Given: the band gaps of 6 crystals of space group F-43m, as calculated with PBE+SOC in GPAW. Structures: relaxed with PBEsol before the calculations reported here. The mean atomic mass follows directly from the formula and is not a calculated value.

```json
[
  {"crystal": "InBSF4", "band gap (eV)": 0.00, "mean atomic mass (u)": 33},
  {"crystal": "GeSnO4", "band gap (eV)": 2.08, "mean atomic mass (u)": 43},
  {"crystal": "SiGeO4", "band gap (eV)": 4.28, "mean atomic mass (u)": 27},
  {"crystal": "GaBSF4", "band gap (eV)": 0.00, "mean atomic mass (u)": 27},
  {"crystal": "SrMgHfTiO6", "band gap (eV)": 1.65, "mean atomic mass (u)": 43},
  {"crystal": "CsRbPtI6", "band gap (eV)": 0.25, "mean atomic mass (u)": 131}
]
```

Here the band gap does not follow the mean atomic mass in any clear pattern. The mean band gap is 2.67 eV among the 3 crystals that contain oxygen and 0.08 eV among the rest.